Calculated volume per atom and formation energy for crystals that contain cobalt

We calculated the volume per atom and formation energy of 10 crystals that contain cobalt with PBEsol, using VASP. The results are shown in the table below. We should keep in mind that the mean atomic mass is not a calculated result. It is simply read off from the formula.

| crystal | structure | volume per atom (Å³) | mean atomic mass (u) | formation energy (eV/atom) |
|---|---|---|---|---|
| CoNi3Cu8 | Pm-3m | 13.12 | 61.95 | 0.5547 |
| VCo2PdSi2 | P2_1/m | 11.95 | 55.23 | -0.6054 |
| TaNbCo4 | P-6m2 | 12.18 | 84.93 | -0.2277 |
| FeCoNi6 | R-3m | 10.60 | 58.37 | 0.0761 |
| NbCo4W | P-6m2 | 11.89 | 85.41 | -0.1195 |
| Nb3Co | Pm-3n | 15.75 | 84.41 | -0.0634 |
| MnCo2Ni4PtB8 | Cm | 8.13 | 43.07 | -0.3277 |
| In8CoCuPd2 | I4/mmm | 20.55 | 104.49 | -0.2059 |
| Fe3CoNiPt | Pm | 11.80 | 80.04 | -0.0253 |
| HfGa2Co2 | I4/mmm | 14.15 | 87.16 | -0.3046 |

Sorting the crystals by formation energy does not bring any order into the mean atomic mass. In this table, the two properties are not clearly related. On average, the formation energy is 0.0694 eV/atom for the 4 crystals that contain nickel and -0.2544 eV/atom for all the others.